Data memo: surface energy and band gap of films that contain oxygen

The table lists the surface energy and band gap of 7 films that contain oxygen, calculated with PBE in the unnamed code.

| crystal | crystal structure | film | surface energy (J/m²) | band gap (eV) |
|---|---|---|---|---|
| KBrO3(11-20) | R3m | 18.1 Å | 0.115 | 4.125 |
| Mg2ZnCdO4(010) | Amm2 | 4.0 Å | 2.824 | 0.000 |
| LaAgO2(11-20) | P6_3/mmc | 9.6 Å | 0.652 | 2.326 |
| Y2ScAlO6(11-20) | P-6m2 | 7.1 Å | 0.985 | 3.211 |
| Mg2ZnHgO4(010) | Amm2 | 15.9 Å | 0.656 | 0.529 |
| NaLaSeO(11-20) | R3m | 4.0 Å | 0.325 | 2.588 |
| MgZnO2(100) | Cmmm | 11.8 Å | 2.688 | 0.000 |

The 3 crystals that contain zinc have a mean band gap of 0.176 eV. The others average 3.062 eV. Crystals with a larger band gap mostly have a lower surface energy. The tendency does not hold for Y2ScAlO6(11-20) and LaAgO2(11-20). Although Y2ScAlO6(11-20) has the larger band gap, 3.211 eV against 2.326 eV, its surface energy of 0.985 J/m² is higher than the 0.652 J/m² of LaAgO2(11-20).